### A table of mean nearest-neighbour distance and density for crystals of four elements

The table below lists the mean nearest-neighbour distance and density of 11 crystals of four elements, as calculated with PBEsol in GPAW 26.7.0. The mean atomic mass comes straight from the formula. It is not an output of the calculations.

| crystal | structure | mean atomic mass (u) | mean nearest-neighbour distance (Å) | density (g/cm³) |
|---|---|---|---|---|
| BaNi2BiAs | I4mm | 107.72 | 2.600 | 8.3 |
| Cs2AgBiBr6 | I4/mmm | 106.21 | 3.004 | 5.0 |
| AlGa2InSb4 | P222_1 | 96.04 | 2.828 | 6.7 |
| Ba2TaBiS6 | Fm-3m | 85.70 | 2.668 | 5.5 |
| Cd7SnSe4S4 | Cmmm | 84.36 | 2.755 | 6.6 |
| SrCa2PbO | P4/mmm | 78.20 | 2.651 | 5.4 |
| LiIn2CuSe4 | I-4 | 77.00 | 2.468 | 5.1 |
| Si3Ge4Sn3C2 | Pmm2 | 62.91 | 2.302 | 5.3 |
| RbNaTa2O6 | P4/mmm | 56.64 | 2.149 | 7.4 |
| La2VCoO6 | P4/mmm | 48.37 | 2.046 | 7.2 |
| Ti4CdP4S | I4/mmm | 45.98 | 2.406 | 4.1 |

There is a trend here. As the mean atomic mass goes up, the mean nearest-neighbour distance tends to go up too. Expect some exceptions. The trend does not hold for every pair. Compare BaNi2BiAs with Cd7SnSe4S4. The mean atomic mass of BaNi2BiAs is 107.72 u, that of Cd7SnSe4S4 is 84.36 u. But the mean nearest-neighbour distance of BaNi2BiAs is smaller, at 2.600 Å against 2.755 Å. Look also at RbNaTa2O6 and Ti4CdP4S. Here RbNaTa2O6 has the higher mean atomic mass of the two, with 56.64 u against 45.98 u. Still, its mean nearest-neighbour distance of 2.149 Å is smaller than the 2.406 Å found for Ti4CdP4S. Which crystal has the largest mean nearest-neighbour distance? It is Cs2AgBiBr6, at 3.004 Å. The smallest belongs to La2VCoO6, at 2.046 Å.